## Maximum zone-centre phonon frequency without LO shift and volume per atom for crystals that contain hafnium

We calculated the maximum zone-centre phonon frequency without LO shift and volume per atom of 11 crystals that contain hafnium with SevenNet-l3i5, using SevenNet, and the results are listed below.

```
crystal	structure	max. phonon at Γ, no LO shift (cm⁻¹)	volume per atom (Å³)
ZrHfGe2O8	P-4m2	717.9	11.001
HfTi2PbO6	R32	567.7	12.050
CaSc2HfO6	R32	686.6	12.491
HfTiPb2O6	Fm-3m	802.3	13.378
HfTi2NbO8	Cm	788.3	13.388
BaCaHf2O6	Amm2	768.5	14.335
ZrHf2Pb3O9	Pmm2	690.9	14.745
Ba2HfPbO6	Fm-3m	722.8	15.615
HfSiGeO6	P2	1054.8	18.335
Zr3Hf2S10	C2/m	356.8	19.709
KHf2AlS5O	Amm2	604.1	22.911
```

The largest volume per atom in the table belongs to KHf2AlS5O (22.911 Å³). The smallest volume per atom belongs to ZrHfGe2O8 (11.001 Å³). Sorting by maximum zone-centre phonon frequency without LO shift does not bring any clear order into volume per atom for this set. The mean volume per atom is 12.939 Å³ for the 3 crystals that contain titanium and 16.143 Å³ for all others.